### Calculation results for crystals of space group Imma, density, mean nearest-neighbour distance and formation energy

CP2K was used with PBE to calculate the density, mean nearest-neighbour distance and formation energy of 10 crystals of space group Imma. The table gives the results.

\begin{tabular}{lrrr}
\hline
crystal & density (g/cm³) & mean nearest-neighbour distance (Å) & formation energy (eV/atom) \\
\hline
LaYZr2O7 & 5.64 & 2.15 & -3.48 \\
CsAlSO & 3.50 & 2.33 & -1.87 \\
ZrTiSe4 & 5.09 & 2.61 & -1.25 \\
YAlIr & 9.23 & 2.79 & -0.84 \\
TiMoSe4 & 5.89 & 2.57 & -0.72 \\
SrCuPt & 9.72 & 2.88 & -0.49 \\
YMgIr & 8.35 & 2.78 & -0.45 \\
SrNiPt & 10.04 & 2.84 & -0.44 \\
W2Si3Ge & 10.27 & 2.61 & -0.21 \\
Si5Ge2 & 3.18 & 2.39 & 0.01 \\
\hline
\end{tabular}

- The density is highest for W2Si3Ge and lowest for Si5Ge2. The values are 10.27 g/cm³ and 3.18 g/cm³.
- Where the mean nearest-neighbour distance is larger, the density is mostly higher too.
- Check YAlIr and W2Si3Ge for yourself. YAlIr has the larger mean nearest-neighbour distance (2.79 Å, against 2.61 Å for W2Si3Ge), yet its density (9.23 g/cm³) is lower than that of W2Si3Ge (10.27 g/cm³).